## Crystals of space group R3m that contain sulfur: bulk modulus, Young's modulus, minimum optical phonon frequency and elastic constant C44

This table gathers 15 crystals of space group R3m that contain sulfur and gives the bulk modulus, Young's modulus, minimum optical phonon frequency and elastic constant C44 of each, as MACE-MPA-0 predicts them in MACE.

```
crystal      bulk modulus (GPa)  Young's modulus (GPa)  min. optical phonon at Γ (cm⁻¹)  C44 (GPa)
Pt4TeS7                      54                     56                             84.0      21.06
Ga2CS                        75                    105                             80.8      27.99
MgAlGa3CdS8                  79                     75                             62.8      24.21
RbLuSO                       63                     91                             61.2      28.59
Sn4SeS7                      39                     62                             56.2      22.37
CdSnTeS                      33                     21                             49.2       6.28
Be3CdTe2S2                   55                     67                             44.6      24.30
MgCu4S5                      67                     47                             32.3      12.30
Zn4Te2SeS                    47                     54                             32.3      17.97
Mg4Te2SeS                    46                     42                             31.5      12.79
Mg4CdTeS4                    47                     40                             27.8      12.21
SnPbSeS                      45                     51                             25.0      27.68
Mg4HgSe2S3                   50                     42                             22.5      12.62
Cd4HgSe2S3                   45                     36                             19.9      11.35
Hg7Se5S2                     41                     36                             14.0      11.25
```

No crystal here has a minimum optical phonon frequency above that of Pt4TeS7, 84.0 cm⁻¹, and none falls below that of Hg7Se5S2, 14.0 cm⁻¹. Where the minimum optical phonon frequency is higher, the Young's modulus tends to be higher too. With a minimum optical phonon frequency of 49.2 cm⁻¹, CdSnTeS outranks SnPbSeS at 25.0 cm⁻¹. Its Young's modulus, however, comes out lower: 21 GPa for CdSnTeS against 51 GPa for SnPbSeS.